## Calculated volume per atom and density of crystals of space group Pn-3m

The table lists the volume per atom and density of 9 crystals of space group Pn-3m, calculated with PBE in VASP. Unlike the other columns, the mean atomic mass is taken from the formula, not from the calculations.

```
crystal  volume per atom (Å³)  density (g/cm³)  mean atomic mass (u)
SiGe2                   25.80             3.72                 57.78
Cu2W                    27.32             6.30                103.64
Pt2Te                   31.91             8.98                172.59
Al3Rh2                  18.95             5.03                 57.35
Ca2Hf                   52.69             2.72                 86.22
Os2N                    13.97            15.63                131.49
Ga2As                   31.81             3.73                 71.46
Tl2Ge                   42.21             6.31                160.46
SbBr2                   44.77             3.48                 93.86
```

In most cases, where the density is higher, the mean atomic mass is higher too. Al3Rh2 and Ca2Hf depart from this pattern. The density is higher for Al3Rh2 (5.03 g/cm³) than for Ca2Hf (2.72 g/cm³), yet the mean atomic mass of Al3Rh2, at 57.35 u, is lower than the 86.22 u found for Ca2Hf. Since density is mean atomic mass over volume per atom, Ca2Hf can fall below Al3Rh2 in density despite its heavier atoms. Its atoms occupy more room, at 52.69 Å³ compared with 18.95 Å³. Although the density of Cu2W (6.30 g/cm³) is close to that of Tl2Ge (6.31 g/cm³), their mean atomic masses differ clearly, at 103.64 u and 160.46 u.